# Maximum gap near the Fermi level and substitution energy of oxygen-doped crystals

Each row gives maximum gap near the Fermi level and substitution energy for one of 14 oxygen-doped crystals. The numbers were calculated with PBEsol, using Quantum ESPRESSO.

```
crystal    crystal structure                                                              defect  max. gap near the Fermi level (eV)  substitution energy (eV)
ScInN2                P4/mmm                                           O-doped, cell of 32 atoms                               0.432                      −2.5
ScIn3N4                 P3m1                                           O-doped, cell of 32 atoms                               0.458                      −2.6
InAlN2                    Cm  O-doped, +1% biaxial strain in the (10-10) plane, cell of 32 atoms                               0.555                      −1.6
YSc2InN4                Pmmm                                           O-doped, cell of 32 atoms                               0.707                      −2.8
Sc4InN5                 C2/m                                           O-doped, cell of 30 atoms                               0.853                      −2.6
Sc4In3N7                C2/m                                           O-doped, cell of 28 atoms                               1.418                      −2.2
Li4NF                 I4_1/a                                           O-doped, cell of 48 atoms                               1.997                      −2.2
Mg2SiGeN4               P2_1                                           O-doped, cell of 32 atoms                               2.868                      −0.4
Si2GeN4                   Cc                                           O-doped, cell of 28 atoms                               2.946                       0.6
RbBr               rock salt                                           O-doped, cell of 32 atoms                               3.251                       3.2
K2NaCl3                P-3m1                                           O-doped, cell of 24 atoms                               3.841                       3.2
Al2GaF9                 Cmmm                                           O-doped, cell of 24 atoms                               3.865                       3.8
BN               zinc blende                                           O-doped, cell of 54 atoms                               4.204                       2.1
LiF                 wurtzite                                           O-doped, cell of 36 atoms                               5.238                       4.6
```

O-doped LiF has the largest maximum gap near the Fermi level here (5.238 eV). O-doped ScInN2 has the smallest (0.432 eV). The maximum gap near the Fermi level tends to follow the substitution energy. Higher values of one mostly come with higher values of the other. O-doped ScInN2 and O-doped YSc2InN4 go against this tendency. O-doped ScInN2 has the higher substitution energy (−2.5 eV against −2.8 eV), but its maximum gap near the Fermi level is smaller (0.432 eV against 0.707 eV). The 6 crystals that contain indium have a mean maximum gap near the Fermi level of 0.737 eV. The others average 3.526 eV. All defects here carry no charge. The energies assume atoms are exchanged with the pure elements.